# Calculated band gap and effective electron mass for a set of crystals of four elements

The table lists the band gap and effective electron mass of 11 crystals of four elements, calculated at the r2SCAN+D3(BJ) level with the unnamed plane-wave code. Prior to these calculations, all structures had been relaxed using PBE. The mean atomic mass is not a computed quantity but follows directly from the chemical formula.

```json
[
  {"crystal": "Cs2PtBr3Cl3 (R3m)", "mean atomic mass (u)": 89.66, "band gap (eV)": 2.005, "electron mass (mₑ)": 0.88},
  {"crystal": "Sc2Ga2InN5 (Cm)", "mean atomic mass (u)": 41.42, "band gap (eV)": 2.139, "electron mass (mₑ)": 0.22},
  {"crystal": "Rb2PtBr3Cl3 (R3m)", "mean atomic mass (u)": 79.12, "band gap (eV)": 1.856, "electron mass (mₑ)": 0.73},
  {"crystal": "Sc2AlInN4 (Cm)", "mean atomic mass (u)": 35.97, "band gap (eV)": 1.718, "electron mass (mₑ)": 0.53},
  {"crystal": "Zn2Cd2Te3Se (R3m)", "mean atomic mass (u)": 102.17, "band gap (eV)": 0.886, "electron mass (mₑ)": 0.10},
  {"crystal": "Sc2Al2InN5 (Cm)", "mean atomic mass (u)": 32.87, "band gap (eV)": 2.084, "electron mass (mₑ)": 0.57},
  {"crystal": "YAlGa2N4 (Pm)", "mean atomic mass (u)": 38.92, "band gap (eV)": 2.051, "electron mass (mₑ)": 0.23},
  {"crystal": "ScAlGa2N4 (Pm)", "mean atomic mass (u)": 33.43, "band gap (eV)": 3.057, "electron mass (mₑ)": 0.28},
  {"crystal": "Ta2NbBiO10 (Amm2)", "mean atomic mass (u)": 58.84, "band gap (eV)": 1.510, "electron mass (mₑ)": 1.15},
  {"crystal": "Mg3Zn4CdO8 (Pm)", "mean atomic mass (u)": 35.93, "band gap (eV)": 1.677, "electron mass (mₑ)": 0.25},
  {"crystal": "Na2Nb2S3O3 (R3)", "mean atomic mass (u)": 37.60, "band gap (eV)": 1.334, "electron mass (mₑ)": 0.99}
]
```

The band gap and the effective electron mass do not appear to be correlated in any systematic way for these crystals. Separating the 3 crystals that contain gallium from the rest gives mean effective electron mass values of 0.24 mₑ and 0.65 mₑ, respectively.